Here you find 6 arsenic-doped crystals with their maximum gap near the Fermi level and maximum atomic spin moment, each calculated with r2SCAN+D3(BJ)-ATM in the unnamed plane-wave code. All calculations use geometries relaxed beforehand with r2SCAN.

| crystal | crystal structure | defect | max. gap near the Fermi level (eV) | max. spin moment of an atom (μB) |
|---|---|---|---|---|
| ZnWO4 | P2/c | As-doped, cell of 24 atoms | 1.1 | 0.354 |
| AlAgTe2 | I-42d | As-doped, cell of 32 atoms | 1.5 | 0.221 |
| Mg2Cd3Se4S | Imm2 | As-doped, cell of 30 atoms | 1.0 | 0.419 |
| Zn2CdS3 | I-4m2 | As-doped, cell of 30 atoms | 1.2 | 0.253 |
| SrRuP2O8 | C2/m | As-doped, cell of 36 atoms | 0.9 | 1.254 |
| Mg2GaCuSe4 | I-42m | As-doped, cell of 40 atoms | 1.2 | 0.251 |

As-doped SrRuP2O8 has the largest maximum atomic spin moment in the table, 1.254 μB, and As-doped AlAgTe2 has the smallest, 0.221 μB. Sort the table by maximum atomic spin moment, and the maximum gap near the Fermi level mostly decreases along it.